# Crystals of four elements: mean nearest-neighbour distance and density

Listed here are 10 crystals of four elements with their mean nearest-neighbour distance and density, calculated at the PBE level using Quantum ESPRESSO. I obtained the mean atomic mass from the formula, not from the calculations.

| crystal | structure | mean nearest-neighbour distance (Å) | mean atomic mass (u) | density (g/cm³) |
|---|---|---|---|---|
| CdPbTeS | P4/mmm | 2.94 | 119.8 | 6.95 |
| In2CuAgSe4 | I-4 | 2.53 | 89.6 | 5.50 |
| LiAgSnAs2 | P-4m2 | 2.67 | 76.7 | 5.38 |
| Cs2MnTlF6 | Fm-3m | 2.31 | 63.9 | 5.23 |
| Cr2WMoN4 | P-3m1 | 2.08 | 55.0 | 9.96 |
| KRu2BiO6 | P4/mmm | 2.11 | 54.6 | 7.35 |
| MgCu2SnS4 | I-4 | 2.36 | 49.8 | 3.90 |
| V2CoNiSi8 | R3m | 2.36 | 37.0 | 4.36 |
| CaHfAl2O6 | R32 | 1.95 | 36.9 | 6.05 |
| Sc2CoSiN4 | P-6m2 | 1.94 | 29.1 | 4.16 |

Where one crystal has a higher mean atomic mass than another, its mean nearest-neighbour distance is in most cases larger too. Cr2WMoN4 does not fit this tendency: its mean atomic mass is higher than that of V2CoNiSi8 (55.0 u against 37.0 u), yet its mean nearest-neighbour distance is smaller (2.08 Å against 2.36 Å). At 2.94 Å, the mean nearest-neighbour distance of CdPbTeS is the largest in the set. The smallest mean nearest-neighbour distance belongs to Sc2CoSiN4, with 1.94 Å.